Results for films that contain chlorine: band gap, electron affinity and ionisation energy

All values in the table come from PBE0@PBE calculations in GPAW, and they cover the band gap, electron affinity and ionisation energy of 14 films that contain chlorine. Before these calculations, I relaxed the structures with PBEsol.

| crystal | crystal structure | film | band gap (eV) | electron affinity (eV) | ionisation energy (eV) |
|---|---|---|---|---|---|
| AgCl(001) | rock salt | 5.4 Å | 3.6 | 3.6 | 7.2 |
| ZnCl2(100) | Pna2_1 | 9.6 Å | 5.5 | 3.1 | 8.6 |
| LiAgCl2(11-20) | R-3m | 3.7 Å | 6.1 | 2.5 | 8.6 |
| BaPbH2Cl2(100) | – | 9 Å, Pb at the surface | 3.6 | 2.2 | 5.8 |
| Li4PCl(11-20) | R-3m | 8.4 Å | 2.8 | 2.0 | 4.8 |
| BaCl2(10-10) | P-62m | 6.9 Å | 7.5 | 1.5 | 8.9 |
| Ca2BrCl3(11-20) | P-6m2 | 9.4 Å | 6.1 | 1.3 | 7.4 |
| RbKCl2(11-20) | R-3m | 6.8 Å | 6.1 | 0.9 | 7.0 |
| KAgCl2(001) | – | 11 Å, K at the surface | 3.8 | 0.8 | 4.5 |
| Rb2K3Cl5(010) | C2/m | 8.0 Å | 6.2 | 0.7 | 6.9 |
| KCl(001) | rock salt | 9.3 Å | 7.0 | 0.7 | 7.6 |
| RbCl(001) | rock salt | 13.1 Å | 6.8 | 0.7 | 7.5 |
| BaHCl(100) | – | 9 Å, Ba at the surface | 5.4 | 0.6 | 6.0 |
| CsMgCl3(10-10) | P6_3/mmc | 6.2 Å | 7.1 | 0.6 | 7.6 |

Crystals with a higher ionisation energy mostly have a larger band gap as well, though not in every case. Compare ZnCl2(100) with Rb2K3Cl5(010). The ionisation energy of ZnCl2(100) is higher (8.6 eV against 6.9 eV), and still its band gap of 5.5 eV is smaller than that of Rb2K3Cl5(010), which is 6.2 eV. Another case is LiAgCl2(11-20), which has a higher ionisation energy than RbCl(001) (8.6 eV vs. 7.5 eV) and still ends up with a smaller band gap: 6.1 eV, compared with 6.8 eV for RbCl(001). In terms of ionisation energy, the range runs from 4.5 eV for KAgCl2(001) up to 8.9 eV for BaCl2(10-10).